## Substitution energy and density of states near the Fermi level of point defects in crystals that contain silicon

This table gathers calculated substitution energy and density of states near the Fermi level for 13 point defects in crystals that contain silicon. The calculations were done in CP2K 2026.2 with PBE.

```
crystal,crystal structure,defect,substitution energy (eV),DOS within 0.4 eV of the Fermi level (states/eV per atom)
Si7Ge,R3,"Al-doped, −1.5% biaxial strain in the (0001) plane, cell of 32 atoms",0.2,0.137
Si5C,C2/m,"Mg-doped, cell of 24 atoms",1.6,0.148
Si3GeC2,Cmc2_1,"P-doped, cell of 24 atoms",0.9,0.177
MoSiGe,I4mm,"Mn-doped, cell of 27 atoms",0.9,0.233
TaSiC2,P3m1,"Nb-doped, +1.5% biaxial strain in the (0001) plane, cell of 32 atoms",0.1,0.239
MoSi3C4,Cm,"P-doped, cell of 32 atoms",1.1,0.248
HfTiSi4,Amm2,"Ta-doped, cell of 54 atoms",1.0,0.287
SrAg2Si2,I4/mmm,"As-doped, cell of 25 atoms",-0.7,0.288
TiTaSi4,F222,"Nb-doped, cell of 36 atoms",0.2,0.298
NiPtSiGe,Pm,"Zn-doped, cell of 32 atoms",2.0,0.358
Si,I4_1/amd,"Ga-doped, cell of 32 atoms",0.1,0.359
NbReSi,P-62m,"As-doped, cell of 27 atoms",1.2,0.506
LaRuSi,P4/nmm,"Al-doped, cell of 24 atoms",0.9,0.711
```

The density of states near the Fermi level spans from 0.137 states/eV per atom for Al-doped Si7Ge to 0.711 states/eV per atom for Al-doped LaRuSi. For these crystals, the density of states near the Fermi level and the substitution energy seem to vary independently of each other. Compare Ta-doped HfTiSi4 and As-doped SrAg2Si2. Their densities of states near the Fermi level are close, at 0.287 states/eV per atom and 0.288 states/eV per atom, while the substitution energy is 1.0 eV for Ta-doped HfTiSi4 and −0.7 eV for As-doped SrAg2Si2. Throughout, the defects carry no charge, and the atoms added or removed are exchanged with the pure elements.